### Computed distance to the site's neighbours, maximum atomic spin moment and change in volume per atom across point defects in crystals that contain nickel

The table below lists the distance to the site's neighbours, maximum atomic spin moment and change in volume per atom of 11 point defects in crystals that contain nickel, all calculated with PBEsol in VASP.

| crystal | crystal structure | defect | mean distance to neighbours (Å) | max. spin moment of an atom (μB) | change in volume (%) |
|---|---|---|---|---|---|
| Ni3TeO6 | R3 | V-doped, cell of 40 atoms | 1.931 | 1.4 | −2.517 |
| Ba6Ni5O15 | R32 | Pd-doped, cell of 26 atoms | 2.000 | 1.5 | 2.085 |
| BaNiS2 | P4/nmm | 12.5% Fe | 2.266 | 1.9 | 0.216 |
| NiCu2 | fluorite | Al-doped, cell of 24 atoms | 2.408 | 0.1 | 1.862 |
| Fe2Ni | I4/mmm | 25% Co | 2.488 | 2.6 | −0.400 |
| GaNi6Si | P4/mmm | 4.17% Pt | 2.519 | 0.1 | 1.768 |
| MnNi | CsCl type | 25% Pt | 2.540 | 3.5 | 6.692 |
| Al3CoNi2 | P-3m1 | Zn-doped, cell of 36 atoms | 2.567 | 0.1 | 1.382 |
| CoNi2Cu3 | P3m1 | 25% Ga | 2.573 | 1.6 | 3.766 |
| ScNi3 | Cu3Au type | 4.17% Co | 2.581 | 1.1 | −0.108 |
| Co3Ni4Sn4 | P3m1 | 6.25% Fe | 2.708 | 2.7 | 0.458 |

MnNi with 25% Pt tops the list for change in volume per atom with 6.692 %, while V-doped Ni3TeO6 comes last with −2.517 %. Whatever connection there may be between change in volume per atom and distance to the site's neighbours, it does not show up in these numbers.